**Change in volume per atom and maximum atomic spin moment of point defects in crystals that contain zirconium**

Listed below are 7 point defects in crystals that contain zirconium with their change in volume per atom and maximum atomic spin moment, all calculated with PBEsol using Quantum ESPRESSO.

```
crystal,crystal structure,defect,change in volume (%),max. spin moment of an atom (μB)
ZrHfO4,P-4m2,"6.25% N, −1% biaxial strain in the (001) plane",0.7,0.48
ZrHfSi2O8,Cm,25% V,2.6,0.67
BaZrO3,I4/mcm,"N-doped, cell of 30 atoms",0.6,0.60
ZrO2,P4_2/nmc,6.25% P,8.2,0.29
ZrFe2,cubic Laves,"Cu-doped, cell of 24 atoms",-0.2,1.78
ZrTi3Cr2N6,P2/m,16.7% C,0.7,1.76
ZrTi2Pb3O9,Pmm2,"Ag-doped, cell of 30 atoms",-1.2,0.36
```

The values of change in volume per atom span from 8.2 % for ZrO2 with 6.25% P down to -1.2 % for Ag-doped ZrTi2Pb3O9. In this set, the maximum atomic spin moment does not follow the change in volume per atom in any clear way.